For 10 crystals that contain niobium, the mean nearest-neighbour distance and density given below were calculated with AM05 using SIESTA. Only the mean atomic mass is taken from the formula. The other values are calculated.

| crystal | structure | mean nearest-neighbour distance (Å) | mean atomic mass (u) | density (g/cm³) |
|---|---|---|---|---|
| Nb2W3 | Fmmm | 2.739 | 147 | 15.0 |
| NbAs2 | C2/m | 2.605 | 81 | 7.5 |
| NbMoSiC | Pmn2_1 | 2.279 | 57 | 7.4 |
| Ta4NbC5 | R-3m | 2.216 | 88 | 13.3 |
| TaNbC2 | P-6 | 2.149 | 74 | 10.4 |
| Sr2TiNbO6 | P4/mmm | 2.142 | 41 | 5.5 |
| YNbO4 | Cmmm | 2.022 | 41 | 5.2 |
| ScNbO4 | Cmmm | 1.996 | 34 | 4.7 |
| Nb2O5 | Cmmm | 1.935 | 38 | 4.6 |
| LiNbO3 | R3c | 1.927 | 30 | 4.6 |

The mean nearest-neighbour distance ranges from 1.927 Å for LiNbO3 to 2.739 Å for Nb2W3. A higher mean atomic mass tends to go with a larger mean nearest-neighbour distance in this table. The tendency does not hold for Ta4NbC5 and NbAs2. Although Ta4NbC5 has the higher mean atomic mass, 88 u compared with 81 u, its mean nearest-neighbour distance of 2.216 Å is smaller than the 2.605 Å of NbAs2.